# Crystals that contain sulfur: band gaps

We begin with a table of 10 crystals that contain sulfur and their band gaps. The values come from calculations with r2SCAN+D4, carried out in VASP. The crystal structures were relaxed beforehand with PBEsol, a different method from the one used for these values. The column with the mean atomic mass is not calculated. Its values follow from the formula of each crystal.

| crystal | structure | mean atomic mass (u) | band gap (eV) |
|---|---|---|---|
| CuInS2 | P-4m2 | 61 | 0.391 |
| MgCd2TeS2 | P3m1 | 73 | 0.625 |
| Zn5TeS4 | R3m | 58 | 0.671 |
| AgBiS2 | R-3m | 95 | 0.700 |
| AlGaIn2S6 | P-6m2 | 52 | 0.854 |
| Zn2Cd5Se6S | R3m | 86 | 1.168 |
| MgAg2SiS4 | I-4 | 50 | 2.302 |
| K3SbS3 | R3c | 48 | 2.926 |
| Na2S | antifluorite | 26 | 3.134 |
| LiCdPS4 | I-4 | 40 | 3.166 |

The band gap ranges from 0.391 eV for CuInS2 to 3.166 eV for LiCdPS4. The band gap and the mean atomic mass tend to move in opposite directions: where the band gap is larger, the mean atomic mass is mostly lower. The tendency is not without exceptions. Compare AgBiS2 with CuInS2: the band gap of AgBiS2, 0.700 eV, is larger than the 0.391 eV of CuInS2, and yet the mean atomic mass of AgBiS2, 95 u, is higher than that of CuInS2, 61 u.